In UPET, with PET-OMAD-S+D3(BJ), the Poisson's ratio, density and Debye temperature were calculated for 15 crystals that contain antimony, and the table reports the results.

| crystal | structure | Poisson's ratio | density (g/cm³) | elastic Debye temperature (K) |
|---|---|---|---|---|
| In6Sb2AsP3 | P31m | 0.3264 | 5.5 | 224.28 |
| In6Sb2As3P | P31m | 0.3230 | 5.7 | 213.67 |
| In6SbAs3P2 | P31m | 0.3172 | 5.6 | 233.40 |
| InSb | wurtzite | 0.3122 | 5.9 | 181.27 |
| AlIn2Sb3 | C222_1 | 0.3049 | 5.5 | 210.46 |
| AlGaInSb3 | Cm | 0.3011 | 5.4 | 225.94 |
| In5BiSb4 | R3m | 0.2986 | 6.2 | 181.76 |
| Al2SbAs | P3m1 | 0.2965 | 4.1 | 301.69 |
| Al3InSb2As2 | C2 | 0.2917 | 4.7 | 277.68 |
| GaSb | zinc blende | 0.2878 | 5.8 | 234.47 |
| Al8Sb6AsP | Amm2 | 0.2877 | 4.2 | 298.32 |
| AlGa2Sb3 | C222_1 | 0.2848 | 5.3 | 248.24 |
| Al3GaSb2As2 | Pm | 0.2817 | 4.5 | 300.22 |
| AlB2Sb3 | C222_1 | 0.2543 | 5.6 | 356.49 |
| B5SbAs2P2 | I-4m2 | 0.2003 | 4.9 | 649.89 |

Of all entries, In5BiSb4 shows the highest density and Al2SbAs the lowest, with 6.2 g/cm³ and 4.1 g/cm³ respectively. Where the density is higher, the Debye temperature is usually lower. An exception is GaSb against AlIn2Sb3: GaSb has the higher density of the two (5.8 g/cm³ against 5.5 g/cm³), yet its Debye temperature of 234.47 K is higher than that of AlIn2Sb3 (210.46 K). Of the entries, 8 contain arsenic, and their mean density is 4.9 g/cm³, compared with 5.7 g/cm³ for the remaining crystals. It remains open from calculations of this kind whether all these crystals can be made, since some exist only on paper.